For 10 films with (11-20) faces, the ionisation energy and minimum direct gap were calculated with revPBE using GPAW 26.7.0, and the results are given below. All structures used here had first been relaxed with PBEsol.

<table>
<tr><th>crystal</th><th>crystal structure</th><th>film</th><th>ionisation energy (eV)</th><th>minimum direct gap (eV)</th></tr>
<tr><td>In3Sb2As(11-20)</td><td>P3m1</td><td>6.8 Å</td><td>4.5</td><td>0.618</td></tr>
<tr><td>Y2H2C(11-20)</td><td>P-3m1</td><td>3.6 Å</td><td>2.4</td><td>1.020</td></tr>
<tr><td>AlGaSbP(11-20)</td><td>R3m</td><td>8.2 Å</td><td>4.9</td><td>1.212</td></tr>
<tr><td>Al2SbP(11-20)</td><td>P3m1</td><td>8.2 Å</td><td>5.0</td><td>1.289</td></tr>
<tr><td>Pb2SeS(11-20)</td><td>R-3m</td><td>4.2 Å</td><td>4.7</td><td>1.881</td></tr>
<tr><td>Zn2PI(11-20)</td><td>R3m</td><td>8.1 Å</td><td>5.3</td><td>2.060</td></tr>
<tr><td>MgZnO2(11-20)</td><td>P3m1</td><td>9.8 Å</td><td>5.6</td><td>2.162</td></tr>
<tr><td>Zn4SeS3(11-20)</td><td>P3m1</td><td>5.7 Å</td><td>6.0</td><td>2.730</td></tr>
<tr><td>AlN(11-20)</td><td>wurtzite</td><td>9.4 Å</td><td>5.7</td><td>3.093</td></tr>
<tr><td>BN(11-20)</td><td>wurtzite</td><td>7.6 Å</td><td>6.5</td><td>4.292</td></tr>
</table>

As a tendency, the minimum direct gap increases with the ionisation energy, so crystals with a higher ionisation energy mostly show a larger minimum direct gap. In3Sb2As(11-20) goes against this tendency: its ionisation energy is higher than that of Y2H2C(11-20) (4.5 eV against 2.4 eV), yet its minimum direct gap is smaller (0.618 eV against 1.020 eV). For the 3 crystals that contain antimony, the mean minimum direct gap comes to 1.040 eV. The remaining crystals have a mean of 2.463 eV.